### Crystals of space group R32, calculated longitudinal speed of sound, density and transverse speed of sound

UPET 0.3.1 calculations with PET-MAD-S 1.6 provided the longitudinal speed of sound, density and transverse speed of sound of the 13 crystals of space group R32 in the table.

```
crystal      longitudinal speed of sound (km/s)  density (g/cm³)  transverse speed of sound (km/s)
Zr2CdHgS6                                   5.1             5.06                               2.5
W3P2N                                       5.7            13.33                               3.1
Ba2SrPt3Sb3                                 3.4             8.36                               1.6
BaSr3Si8                                    5.2             3.64                               2.8
TaV2N3                                      8.1             9.58                               5.0
Ba3SrSi8                                    4.9             4.04                               2.8
W3PN2                                       5.0            14.14                               2.4
In4Se3S3                                    4.3             5.49                               2.0
TaMo2N3                                     6.0            11.10                               3.3
TaNb2N3                                     7.2            10.41                               4.5
Lu2Mg                                       2.8             7.81                               1.2
W2MoC3                                      6.7            13.19                               4.0
VW2N3                                       6.3            13.19                               3.4
```

A higher longitudinal speed of sound tends to accompany a higher transverse speed of sound, though not in every case. Zr2CdHgS6 and Ba3SrSi8 are one exception. Zr2CdHgS6 has the higher longitudinal speed of sound of the two, 5.1 km/s compared with 4.9 km/s, while its transverse speed of sound, 2.5 km/s, is lower than that of Ba3SrSi8, 2.8 km/s. Among the crystals, the 3 that contain tantalum average 7.1 km/s in longitudinal speed of sound, against 4.9 km/s for the remainder. Of the crystals listed, TaV2N3 has the highest longitudinal speed of sound (8.1 km/s) and Lu2Mg the lowest (2.8 km/s).